Crystals that contain barium: net spin moment per atom and density

Calculated net spin moment per atom and density for 10 crystals that contain barium follow. Method: PBE, program: VASP.

```
crystal     structure  net moment per atom (μB)  density (g/cm³)
Ba2CrNiO6      P4/mmm                     0.140              6.1
BaSrVSbO6          Pm                     0.074              4.7
BaCo2As2O8        R-3                     0.462              5.0
BaSrDyTaO6      F-43m                     0.500              7.2
Ba2NiWO6        Fm-3m                     0.200              7.6
Ba2MnCrO6       P-3m1                     0.370              5.7
Ba2SrIrO6       Fm-3m                     0.287              6.6
BaCaFe2O6      P4/mmm                     0.728              5.5
BaTiAl4Au4       P4mm                     0.092              8.7
Ba2VRuO6       P4/mmm                     0.147              6.7
```

Of all entries, BaCaFe2O6 shows the largest net spin moment per atom (0.728 μB) and BaSrVSbO6 the smallest (0.074 μB). In this set, density does not follow net spin moment per atom in any clear way.